# Computed values for films with (100) faces: density of states near the Fermi level and work function

Here we have 16 films with (100) faces. For each one the table gives the density of states near the Fermi level and work function. These are calculated values, from vdW-DF2 runs in SIESTA. A note on structures. These were relaxed with PBEsol before the calculations here.

| crystal | crystal structure | film | DOS within 0.2 eV of the Fermi level (states/eV per atom) | work function (eV) |
|---|---|---|---|---|
| VO2(100) | P4_2/mnm | 6.8 Å | 0.4 | 5.9 |
| V5S2O8(100) | – | 11 Å, S at the surface | 0.4 | 6.0 |
| Ti3Si2C(100) | – | 10 Å, C at the surface | 0.5 | 2.8 |
| TaMoC2(100) | Imm2 | 8.8 Å | 0.6 | 3.9 |
| TiSi(100) | – | 10 Å, Si at the surface | 0.6 | 2.9 |
| WP2(100) | C2/m | 3.7 Å | 0.6 | 4.7 |
| CoCuGe2(100) | Pmn2_1 | 8.7 Å | 0.6 | 4.6 |
| Cu3Se2(100) | P-42_1m | 9.4 Å | 0.7 | 5.6 |
| LaCo2B2(100) | I4/mmm | 5.3 Å | 0.7 | 3.6 |
| Ti3AlSi2(100) | – | 10 Å, Al at the surface | 0.7 | 3.2 |
| Ti3BSe2(100) | – | 10 Å, B at the surface | 0.7 | 5.0 |
| Cu2Sb(100) | P4/nmm | 4.0 Å | 0.8 | 4.9 |
| TiSe(100) | – | 10 Å, Se at the surface | 0.8 | 4.8 |
| Ti3Se2S(100) | – | 10 Å, S at the surface | 0.8 | 4.7 |
| Ti3VSi2(100) | – | 10 Å, V at the surface | 0.9 | 3.3 |
| Co4Ni(100) | C2/m | 7.1 Å | 1.1 | 4.5 |

Now compare density of states near the Fermi level and work function. In this table there is no clear relation between them. For V5S2O8(100) the work function is 6.0 eV. No crystal in the table goes above that. For Ti3Si2C(100) it is 2.8 eV, and none goes below. Now group the crystals. Take the 4 that contain silicon. Their work function averages 3.0 eV. For the rest, the average is 4.8 eV.